**Table of defect formation energy, maximum shift of a host atom and maximum gap near the Fermi level for point defects in crystals that contain silicon**

This entry collects defect formation energy, maximum shift of a host atom and maximum gap near the Fermi level for 19 point defects in crystals that contain silicon. None of the values is measured: I calculated all of them in the unnamed code with PBE.

```
crystal	crystal structure	defect	defect formation energy (eV)	max. shift of a host atom (Å)	max. gap near the Fermi level (eV)
Ge2SiN4	Cc	Ge vacancy (site 2 of 2), cell of 27 atoms	7.617	0.171	1.6
Li4SiO4	P-1	O vacancy (site 3 of 4), cell of 53 atoms	5.963	0.158	3.1
ZnAl6SiN8	Pm	N vacancy (site 6 of 6), cell of 31 atoms	5.823	0.079	2.2
TiSiC2	Cm	Ti vacancy (site 5 of 5), cell of 39 atoms	4.941	1.299	0.5
Zn4SiGeO8	I-4	O vacancy (next to 1 Si), cell of 41 atoms	4.878	0.335	2.1
SiGeSnN4	Pm	N vacancy (site 3 of 8), cell of 27 atoms	4.547	0.065	1.2
SiGeO4	Cmmm	O vacancy (next to 2 Ge and 1 Si), cell of 47 atoms	4.151	0.236	2.7
SiGe3O8	P2/m	O vacancy (site 4 of 4), cell of 47 atoms	4.090	0.190	2.0
Si3GeO8	P2/m	O vacancy (site 2 of 4), cell of 47 atoms	3.956	0.205	3.0
Si2GeN4	I-42d	N vacancy, cell of 27 atoms	3.953	0.102	1.0
SnSiO4	P-42_1m	Sn-on-Si antisite, cell of 24 atoms	3.339	0.229	2.0
SiC	wurtzite	C-on-Si antisite, cell of 48 atoms	2.943	0.222	2.3
Si5GeC4	I-4	H interstitial, cell of 41 atoms	1.749	0.712	0.6
SiO2	Pna2_1	O vacancy (site 2 of 2), cell of 23 atoms	0.923	0.571	5.5
LiCrSi2O6	C2/c	Si-on-Cr antisite, cell of 40 atoms	0.398	0.256	1.5
Si4SnC5	R3m	C vacancy (site 4 of 5), cell of 29 atoms	0.011	0.162	1.3
Zn2SiGeAs4	I-4	Si-on-Ge antisite, cell of 40 atoms	-0.124	0.074	0.5
ScInSiGeO7	P1	Li interstitial, cell of 34 atoms	-0.256	0.534	2.9
SiSnC2	P6_3mc	Si-on-Sn antisite, cell of 32 atoms	-2.193	0.223	1.1
```

The defect formation energy ranges from -2.193 eV for the Si-on-Sn antisite in SiSnC2 to 7.617 eV for the Ge vacancy in Ge2SiN4. In this table the defect formation energy and the maximum shift of a host atom show no clear relation. All defects here are neutral. Their energies refer to atoms exchanged with the pure elements.